### Computed band gap, electron affinity and ionisation energy of films that contain magnesium

All values in the table come from LDA calculations in SIESTA 5.4.2, and they cover the band gap, electron affinity and ionisation energy of 12 films that contain magnesium. Before these calculations, I relaxed the structures with PBE.

```
crystal          crystal structure    film  band gap (eV)  electron affinity (eV)  ionisation energy (eV)
Mg3Se2S(11-20)                P3m1   6.2 Å           2.59                   3.414                     6.0
MgCd3HgTe5(100)               Imm2   7.0 Å           1.39                   3.958                     5.3
MgO(11-20)                P6_3/mmc   5.3 Å           3.10                   2.427                     5.5
Mg3ZnO4(100)                I4/mmm  10.7 Å           2.46                   2.543                     5.0
MgCd2Te3(11-20)               P3m1   7.0 Å           1.76                   3.856                     5.6
MgCO3(110)                    Pnma   7.0 Å           3.52                   2.992                     6.5
MgZnO2(11-20)                 R-3m   9.1 Å           1.11                   3.902                     5.0
MgZn4S5(11-20)                 R3m   7.8 Å           2.82                   3.458                     6.3
MgHf2IN3(110)               P4/mmm   6.7 Å           0.24                   4.614                     4.9
Mg3PN(100)                    Pnma   5.9 Å           1.43                   2.450                     3.9
MgAl2N2(11-20)                R-3m   6.1 Å           0.89                   3.204                     4.1
MgCdTe2(11-20)                P3m1   9.3 Å           2.01                   3.775                     5.8
```

Of all the crystals here, MgCO3(110) has the highest ionisation energy (6.5 eV) and Mg3PN(100) the lowest (3.9 eV). There is a tendency for a higher ionisation energy to come with a larger band gap. Mg3Se2S(11-20) and MgO(11-20) go the other way. The ionisation energy is 6.0 eV for Mg3Se2S(11-20) and 5.5 eV for MgO(11-20), so higher for Mg3Se2S(11-20), but the band gap of Mg3Se2S(11-20) is smaller, 2.59 eV against 3.10 eV. MgO(11-20) and MgCd2Te3(11-20) have nearly the same ionisation energy (5.5 eV and 5.6 eV), but clearly different values of the band gap: 3.10 eV against 1.76 eV.